# Films with (001) faces: calculated ionisation energy, minimum direct gap and electron affinity

Calculated ionisation energy, minimum direct gap and electron affinity are given below for 10 films with (001) faces. All values were obtained with PBEsol using GPAW 26.7.0. All structures used here had previously been relaxed with r2SCAN.

<table>
<tr><th>crystal</th><th>crystal structure</th><th>film</th><th>ionisation energy (eV)</th><th>minimum direct gap (eV)</th><th>electron affinity (eV)</th></tr>
<tr><td>InCl(001)</td><td>Cmcm</td><td>13.4 Å</td><td>4.989</td><td>1.733</td><td>3.3</td></tr>
<tr><td>AgReO4(001)</td><td>I4_1/a</td><td>5.7 Å</td><td>7.057</td><td>1.992</td><td>5.3</td></tr>
<tr><td>AgCl(001)</td><td>rock salt</td><td>5.5 Å</td><td>5.823</td><td>2.151</td><td>4.6</td></tr>
<tr><td>GeO2(001)</td><td>P4_12_12</td><td>9.0 Å</td><td>7.734</td><td>2.320</td><td>5.4</td></tr>
<tr><td>MgZnO2(001)</td><td>–</td><td>8 Å, Zn at the surface</td><td>5.016</td><td>2.674</td><td>3.7</td></tr>
<tr><td>ZnWO4(001)</td><td>P2/c</td><td>12.3 Å</td><td>7.715</td><td>2.828</td><td>5.2</td></tr>
<tr><td>HfO2(001)</td><td>Pbca</td><td>15.1 Å</td><td>7.288</td><td>3.351</td><td>4.0</td></tr>
<tr><td>BaGeO3(001)</td><td>P2_12_12_1</td><td>19.3 Å</td><td>5.152</td><td>3.443</td><td>1.8</td></tr>
<tr><td>AlN(001)</td><td>rock salt</td><td>6.1 Å</td><td>5.010</td><td>3.552</td><td>1.5</td></tr>
<tr><td>SiO2(001)</td><td>P4_12_12</td><td>7.1 Å</td><td>7.804</td><td>4.021</td><td>3.8</td></tr>
</table>

The electron affinity is largest for GeO2(001), at 5.4 eV, and smallest for AlN(001), at 1.5 eV. On the whole, the ionisation energy tends to be higher where the electron affinity is larger. Compare AgReO4(001) and SiO2(001): the electron affinity is larger for AgReO4(001) (5.3 eV as opposed to 3.8 eV), yet the ionisation energy of AgReO4(001) is lower, at 7.057 eV against 7.804 eV.